The elastic constant C11, elastic constant C44 and elastic constant C33 given here for 7 crystals of space group P-3m1 are results of PET-OMAD-S calculations carried out with UPET.

```
crystal	C11 (GPa)	C44 (GPa)	C33 (GPa)
Cs2ScCuCl6	27	4	49.1
LiGaS2	137	25	137.5
CuAuSn2	111	36	151.5
AlIn2As3	107	41	97.3
HfMoN2	419	184	594.0
TiMoN2	498	210	644.1
ZrMoN2	456	222	638.9
```

The highest elastic constant C11 in the table is found for TiMoN2 (498 GPa), the lowest for Cs2ScCuCl6 (27 GPa). A tendency is seen for the elastic constant C33 to be higher in crystals whose elastic constant C11 is higher. An exception is LiGaS2: its elastic constant C11 is higher than that of CuAuSn2 (137 GPa against 111 GPa), yet its elastic constant C33 is lower (137.5 GPa against 151.5 GPa).